Density of states near the Fermi level and volume per atom of selected crystals that contain titanium

The density of states near the Fermi level and volume per atom of 14 crystals that contain titanium were determined by PBE calculations in Quantum ESPRESSO and are presented below.

```
crystal     structure  DOS within 0.2 eV of the Fermi level (states/eV per atom)  volume per atom (Å³)
TiNbAlC        P6_3mc                                                        0.3                14.256
TiO              C2/m                                                        0.4                10.855
TiMoSi4          F222                                                        0.4                13.869
Ti4CN3           C2/m                                                        0.4                 9.720
Hf2Ti3N5       I4/mmm                                                        0.4                10.579
Ti2NbN2           R3m                                                        0.4                11.645
Ti4InSbC2       P-6m2                                                        0.4                15.153
TiNbN2       I4_1/amd                                                        0.5                10.216
TiAg           P4/nmm                                                        0.5                17.502
TiW4CN4          P3m1                                                        0.5                10.321
TiAl4            R-3m                                                        0.6                16.691
TiIrO3            R-3                                                        0.6                10.947
TiZn3      Cu3Au type                                                        0.8                15.068
TiCo6Mo         P-6m2                                                        0.9                11.417
```

The volume per atom ranges from 9.720 Å³ for Ti4CN3 to 17.502 Å³ for TiAg. A comparison of the volume per atom with the density of states near the Fermi level yields no discernible pattern across this set.

The volume per atom of Ti4InSbC2 (15.153 Å³) is close to that of TiZn3 (15.068 Å³), whereas their density of states near the Fermi level values, 0.4 states/eV per atom and 0.8 states/eV per atom, are distinctly different. The 5 crystals that contain nitrogen have a mean volume per atom of 10.496 Å³, compared with 13.973 Å³ for the remaining entries.